# Calculated maximum gap near the Fermi level and maximum atomic spin moment for point defects in crystals that contain oxygen

For 9 point defects in crystals that contain oxygen, the maximum gap near the Fermi level and maximum atomic spin moment were calculated with PBE, using SIESTA, and are listed in the table. These calculations start from structures that had already been relaxed with r2SCAN.

| crystal | crystal structure | defect | max. gap near the Fermi level (eV) | max. spin moment of an atom (μB) |
|---|---|---|---|---|
| CaAs2O6 | P-31m | Ge-doped, cell of 27 atoms | 3.7 | 0.097 |
| Mg3ZnO4 | Cmmm | Zn vacancy, cell of 31 atoms | 3.8 | 0.219 |
| HfTiO4 | I4_1md | Nb-doped, cell of 36 atoms | 2.4 | 0.233 |
| Sr3As2O8 | R-3m | Sn-doped, cell of 26 atoms | 3.2 | 0.301 |
| LuAsO4 | I4_1/amd | As vacancy, cell of 47 atoms | 1.7 | 0.356 |
| HfO2 | I4_1/amd | Hf vacancy, cell of 29 atoms | 3.8 | 0.643 |
| MgO | wurtzite | 2.78% N | 2.0 | 0.677 |
| Ga2O3 | C2/m | N-doped, cell of 30 atoms | 1.3 | 0.748 |
| SrTiO3 | cubic perovskite | O interstitial, cell of 41 atoms | 1.3 | 1.149 |

On the whole, the maximum atomic spin moment and the maximum gap near the Fermi level move in opposite directions: a larger maximum atomic spin moment mostly goes with a smaller maximum gap near the Fermi level. One exception is the Hf vacancy in HfO2. Its maximum atomic spin moment of 0.643 μB is larger than the 0.233 μB of Nb-doped HfTiO4, but its maximum gap near the Fermi level, 3.8 eV, is larger than that of Nb-doped HfTiO4, 2.4 eV.